### Table of bulk modulus, shear modulus and Debye temperature for crystals of space group Cmmm that contain oxygen

This table holds calculated values of the bulk modulus, shear modulus and Debye temperature for 12 crystals of space group Cmmm that contain oxygen. The calculations were done in UPET 0.3.1 at the PET-OMat-S level. We should keep in mind that the mean atomic mass comes from the formula alone, not from the calculations.

\begin{tabular}{lrrrr}
\hline
crystal & bulk modulus (GPa) & mean atomic mass (u) & shear modulus (GPa) & elastic Debye temperature (K) \\
\hline
TiMnO4 & 200.30 & 27.80 & 78.91 & 642.53 \\
TiNbMn2O8 & 181.58 & 31.55 & 91.02 & 652.54 \\
NbFeO4 & 184.41 & 35.46 & 78.10 & 577.51 \\
MnSnO4 & 173.59 & 39.61 & 75.83 & 534.64 \\
CrW2O9 & 121.51 & 46.97 & 86.00 & 543.41 \\
Re3MoO12 & 225.89 & 52.91 & 125.32 & 611.61 \\
TaNbO4 & 231.74 & 56.31 & 95.10 & 509.91 \\
Ta2VO6 & 182.57 & 56.54 & 83.76 & 475.22 \\
Ta2NiO6 & 182.63 & 57.40 & 81.31 & 463.13 \\
Hf3VO8 & 255.70 & 59.53 & 107.43 & 514.02 \\
Ta3VO8 & 182.04 & 60.15 & 82.26 & 456.77 \\
ReW2S6O3 & 92.08 & 66.19 & 57.94 & 403.71 \\
\hline
\end{tabular}

There is a general tendency for the Debye temperature to be lower in crystals whose mean atomic mass is higher. Compare Re3MoO12 with MnSnO4. Although the mean atomic mass of Re3MoO12 (52.91 u) is higher than that of MnSnO4 (39.61 u), the Debye temperature of Re3MoO12 (611.61 K) is higher than that of MnSnO4 (534.64 K). The 3 crystals that contain manganese have a mean Debye temperature of 609.90 K, while the others have a mean of 506.14 K. For the Debye temperature, the two extremes are TiNbMn2O8, at 652.54 K, and ReW2S6O3, at 403.71 K.